The following table gives band gaps for 15 crystals that contain strontium. The values were obtained from PW91 calculations performed with ABINIT 10.8.3. All calculations start from geometries previously relaxed with PBE. Unlike the other columns, the mean atomic mass is determined by the formula alone.

| crystal | structure | mean atomic mass (u) | band gap (eV) |
|---|---|---|---|
| SrZrO3 | R3m | 45 | 3.5 |
| SrZrO3 | Amm2 | 45 | 3.4 |
| SrZrO3 | P4mm | 45 | 3.4 |
| SrZrO3 | cubic perovskite | 45 | 3.3 |
| Sr2ZnWO6 | P2_1/c | 52 | 3.2 |
| SrNbAsO6 | P312 | 39 | 2.3 |
| Sr2TiSnO6 | P4/mmm | 44 | 1.9 |
| Sr2BrN | R-3m | 67 | 1.8 |
| SrSc2HfO6 | P4/mmm | 45 | 1.7 |
| Sr2NF | R-3m | 52 | 1.5 |
| SrY2SnO6 | R32 | 48 | 1.3 |
| SrSnBi2O6 | R32 | 72 | 0.7 |
| SrAg4TeC | R3m | 94 | 0.0 |
| SrAu4TeC | R3m | 145 | 0.0 |
| SrAgBi | P6_3/mmc | 135 | 0.0 |

Averaged over the 4 crystals that contain zirconium, the band gap is 3.4 eV. For the remaining crystals the mean is 1.3 eV. As a rule, though not without exception, the crystals with a larger band gap show a lower mean atomic mass. The tendency does not hold for SrZrO3 (R3m) compared with SrNbAsO6. Although the band gap of SrZrO3 (R3m) is larger, 3.5 eV as opposed to 2.3 eV, its mean atomic mass of 45 u is higher than the 39 u of SrNbAsO6.